### Results for silver vacancies: maximum shift of a host atom and defect formation energy

Each row of the table is one of 15 silver vacancies. The columns hold maximum shift of a host atom and defect formation energy, and these were computed in SevenNet with SevenNet-0.

| crystal | crystal structure | defect | max. shift of a host atom (Å) | defect formation energy (eV) |
|---|---|---|---|---|
| AgHF2 | R-3m | Ag vacancy, cell of 51 atoms | 0.257 | 0.224 |
| BaGa6Ag | P4/mmm | Ag vacancy, cell of 31 atoms | 0.239 | 0.378 |
| Ag2Te | P2_1/c | Ag vacancy (10-fold site), cell of 23 atoms | 0.188 | 0.044 |
| InAg6Sn | Pmm2 | Ag vacancy (site 4 of 4), cell of 31 atoms | 0.180 | 0.414 |
| Sr2AgAuP2 | P-6m2 | Ag vacancy, cell of 23 atoms | 0.159 | 0.395 |
| InAgGeSe4 | I-4 | Ag vacancy, cell of 34 atoms | 0.148 | 0.626 |
| InAgS2 | I-42d | Ag vacancy, cell of 31 atoms | 0.145 | 0.820 |
| Ag12Sn3Sb | Pmm2 | Ag vacancy (site 5 of 8), cell of 31 atoms | 0.137 | 0.086 |
| AgGaS2 | I-42d | Ag vacancy, cell of 31 atoms | 0.133 | 0.450 |
| Ag5Pb2O6 | P-31m | Ag vacancy (6-fold site), cell of 25 atoms | 0.130 | 0.490 |
| AgCl | rock salt | Ag vacancy, cell of 31 atoms | 0.106 | −1.162 |
| Na3In2Ag | Fd-3m | Ag vacancy, cell of 23 atoms | 0.082 | 0.540 |
| BaAgAs | P6_3/mmc | Ag vacancy, cell of 23 atoms | 0.082 | 0.410 |
| AlAg | P4/mmm | Ag vacancy (next to 8 Ag and 4 Al), cell of 23 atoms | 0.076 | 0.539 |
| LiTa2AgO6 | R3 | Ag vacancy, cell of 39 atoms | 0.058 | −0.311 |

For the maximum shift of a host atom, the two ends of the range are the Ag vacancy in AgHF2 and the Ag vacancy in LiTa2AgO6. The Ag vacancy in AgHF2 sits at the top with 0.257 Å, and the Ag vacancy in LiTa2AgO6 sits at the bottom with 0.058 Å. The defect formation energy does not follow the maximum shift of a host atom in any obvious way. Neither one rises or falls with the other across the table.

These defect energies are for neutral defects. The atoms that are added or removed are exchanged with the pure elements.